# Computed values of density and volume per atom for crystals of two elements

The following table gives the calculated density and volume per atom of 7 crystals of two elements. The calculations were carried out with LDA in VASP. Unlike the other quantities, the mean atomic mass follows from the formula and is not a calculated result.

```
crystal  structure  density (g/cm³)  mean atomic mass (u)  volume per atom (Å³)
CO2         rutile             2.07                 14.67                 11.75
MgSc3        Fm-3m             2.99                 39.79                 22.12
La2C3        I-43d             6.47                 62.77                 16.10
Ag2O         Pn-3m             7.71                 77.25                 16.64
TaGe2       P6_222            11.63                108.74                 15.52
ZnBi        P4/mmm            10.19                137.18                 22.35
OsMo       WC type            16.51                143.09                 14.39
```

Among the crystals listed, OsMo has the highest density, at 16.51 g/cm³, whereas the lowest density, 2.07 g/cm³, belongs to CO2. As a rule, though not without exceptions, the crystals with the higher mean atomic masses are also those with the higher densities. Comparison of ZnBi with TaGe2 shows a departure from this pattern. The mean atomic mass of ZnBi is higher (137.18 u compared with 108.74 u), whereas its density is lower (10.19 g/cm³ compared with 11.63 g/cm³). ZnBi is the less dense of the two even though its atoms are heavier. The reason is that they take up more room: the volume per atom is 22.35 Å³ for ZnBi, against 15.52 Å³ for TaGe2. It is known that LDA usually underestimates volumes slightly. The densities are correspondingly slightly too high.